Density, maximum atomic spin moment and mean nearest-neighbour distance: values for crystals that contain cobalt

Calculations with PBE in VASP supplied the density, maximum atomic spin moment and mean nearest-neighbour distance shown below for 11 crystals that contain cobalt. The mean atomic mass is not a calculated result but follows directly from the formula.

```
crystal       structure  density (g/cm³)  max. spin moment of an atom (μB)  mean nearest-neighbour distance (Å)  mean atomic mass (u)
V4CoNiPt2            Pm            11.09                              0.91                                2.566                  88.9
NbCo          CsCl type             8.63                              1.46                                2.668                  75.9
CoRu4             P-3m1            11.58                              1.51                                2.596                  92.6
CoNi2Cu4Ir           Pc            10.78                              1.53                                2.522                  77.8
Co5NiAg6           P3m1             9.55                              1.86                                2.618                  83.4
CoRh              Fd-3m            10.49                              1.89                                2.626                  80.9
Fe2CoNiB2          Fmm2             7.82                              1.90                                2.134                  41.8
CoO              Cmc2_1             5.47                              2.19                                1.935                  37.5
Co3O2F4          Pmn2_1             4.98                              2.53                                1.885                  31.6
Fe3Co4Ni2Sn3      P-3m1             9.01                              2.93                                2.571                  73.1
Gd2AlCo2As         P4mm             7.83                              6.88                                2.599                  89.0
```

- The maximum atomic spin moment ranges from 0.91 μB for V4CoNiPt2 to 6.88 μB for Gd2AlCo2As.
- There is a general tendency for the density to be lower in crystals with a larger maximum atomic spin moment.
- Compared with NbCo, CoRh has the larger maximum atomic spin moment (1.89 μB against 1.46 μB) and yet the higher density (10.49 g/cm³ against 8.63 g/cm³).